**On the transverse speed of sound and heat capacity at 300 K of crystals that contain yttrium**

Calculations with UPET 0.3.1 at the PET-OMAD-S level furnish the transverse speed of sound and heat capacity at 300 K of the 10 crystals that contain yttrium collected in the following table.

```
crystal	structure	transverse speed of sound (km/s)	isobaric heat capacity at 300 K (J/(K·mol of atoms))
YCu2Pb	Heusler	1.7	25
YTi3N4	Pm-3m	5.4	20
Y3ScSb4	Pm-3m	2.4	24
YCu	CsCl type	2.3	25
YMg	CsCl type	2.5	24
YRh3B	Pm-3m	3.0	22
YOF	R-3m	3.4	21
YInPd2	Heusler	1.8	25
Y3InAg2	P-3m1	1.9	25
Y2MgB6	R-3m	5.4	18
```

There is a general tendency for the heat capacity at 300 K to be lower in those crystals whose transverse speed of sound is higher.